Calculated density of states near the Fermi level and pair interaction energy of point defects in crystals that contain aluminium

For 12 point defects in crystals that contain aluminium I computed the density of states near the Fermi level and pair interaction energy with PBEsol. The calculations were carried out in the unnamed code, and the table summarizes the results.

```
crystal,crystal structure,defect,DOS within 0.4 eV of the Fermi level (states/eV per atom),"pair interaction energy, negative for attraction (eV)"
Ca2Al7Cu,Cmm2,"far pair of Sn dopants, cell of 30 atoms",0.292,0.35
TiAl2,I4_1/amd,"close pair of Ge dopants, cell of 24 atoms",0.514,0.20
AlB5Sb6,P3m1,"far pair of Ge dopants, cell of 48 atoms",0.170,-0.22
AlPd,CsCl type,"far pair of Ga dopants, cell of 32 atoms",0.339,0.02
Al3Ni2,P-3m1,"close pair of Cu dopants, cell of 45 atoms",0.256,0.02
TiAl,P4/mmm,"middle pair of Ge dopants, cell of 32 atoms",0.828,0.05
AlNi,CsCl type,"middle pair of Si dopants, cell of 32 atoms",0.336,0.30
Mn3Al10,P6_3/mmc,"close pair of Ga dopants, cell of 26 atoms",0.521,-0.13
ThAl2,cubic Laves,"far pair of Zn dopants, cell of 24 atoms",0.851,-0.01
AlRh,CsCl type,"far pair of Co dopants, cell of 32 atoms",0.356,0.03
NbAl6W,I4/mmm,"close pair of Zn dopants, cell of 32 atoms",0.280,0.15
TaAlCo2,Heusler,"middle pair of Ir dopants, cell of 32 atoms",0.626,-0.02
```

The pair interaction energy and the density of states near the Fermi level show no consistent relation across these crystals. At 0.35 eV, the pair interaction energy of Ca2Al7Cu (far pair of Sn dopants) is the highest in the table. The lowest pair interaction energy, −0.22 eV, belongs to AlB5Sb6 (far pair of Ge dopants).